## Mean nearest-neighbour distance and surface energy of films that contain copper

Calculated values of mean nearest-neighbour distance and surface energy for 17 films that contain copper follow. Method: PET-MAD-S 1.6, program: UPET.

```
crystal            crystal structure    film  mean nearest-neighbour distance (Å)  surface energy (J/m²)
Cu2O(111)                      Pn-3m   4.9 Å                                 1.83                   1.02
GaCuS2(110)                    I-42d   3.8 Å                                 2.21                   0.45
ZnCuS2(11-20)                   P3m1   7.5 Å                                 2.22                   0.53
MnCu(10-10)                     R-3m   4.9 Å                                 2.30                   2.40
InCuSe2(100)                  Pmn2_1   4.1 Å                                 2.39                   0.31
CuSe2(010)                      Pnnm  12.5 Å                                 2.41                   0.25
KCuS2(100)                      Cmcm  13.5 Å                                 2.44                   0.23
Al2CuIr(110)                  P4/mmm   8.4 Å                                 2.53                   1.68
NaCu4Sb2(11-20)                 R-3m   6.4 Å                                 2.56                   0.66
Al5Cu(100)                      Cmmm   3.9 Å                                 2.62                   1.15
NiCuAgSn(110)                  F-43m   6.6 Å                                 2.62                   1.05
Al2Cu(001)                      Immm  16.6 Å                                 2.65                   1.16
ZrTaCu(100)                     I4mm   5.8 Å                                 2.65                   2.12
Li4CuAuSb2(11-20)                R3m  11.3 Å                                 2.65                   0.54
CuAuSnBi(11-20)                 P3m1   8.7 Å                                 2.68                   0.69
CuAuSn8(010)                    C222   5.8 Å                                 2.72                   0.30
In4CuAu(100)                    I422  13.6 Å                                 2.76                   0.59
```

Of all entries, MnCu(10-10) reaches the highest surface energy (2.40 J/m²), while KCuS2(100) has the lowest (0.23 J/m²). No clear relation between mean nearest-neighbour distance and surface energy appears in this table. With mean nearest-neighbour distances of 2.62 Å and 2.65 Å, Al5Cu(100) and ZrTaCu(100) are almost equal in mean nearest-neighbour distance, while their surface energies of 1.15 J/m² and 2.12 J/m² differ clearly. Mean surface energy: 0.40 J/m² for the 3 entries that contain sulfur, 0.99 J/m² for the rest.